### Crystals of space group Pmma: volume per atom and lattice parameter b

All values in the table are calculated results: the volume per atom and lattice parameter b of 7 crystals of space group Pmma, obtained with GFN1-xTB in tblite.

```json
[
  {"crystal": "GeC", "volume per atom (Å³)": 12.958, "b (Å)": 3.292},
  {"crystal": "Si3C", "volume per atom (Å³)": 16.640, "b (Å)": 3.484},
  {"crystal": "Si3Ge", "volume per atom (Å³)": 22.477, "b (Å)": 4.005},
  {"crystal": "SiGe", "volume per atom (Å³)": 23.102, "b (Å)": 4.045},
  {"crystal": "Si4GeSn", "volume per atom (Å³)": 23.809, "b (Å)": 4.070},
  {"crystal": "Si2GeSn", "volume per atom (Å³)": 24.839, "b (Å)": 4.132},
  {"crystal": "SiGeSn", "volume per atom (Å³)": 25.717, "b (Å)": 4.168}
]
```

For these crystals, the ranking by lattice parameter b matches the ranking by volume per atom all the way through. The largest volume per atom we found belongs to SiGeSn, at 25.717 Å³. The smallest belongs to GeC, at 12.958 Å³. The 3 crystals that contain tin have a mean volume per atom of 24.788 Å³, compared with 18.794 Å³ for the others.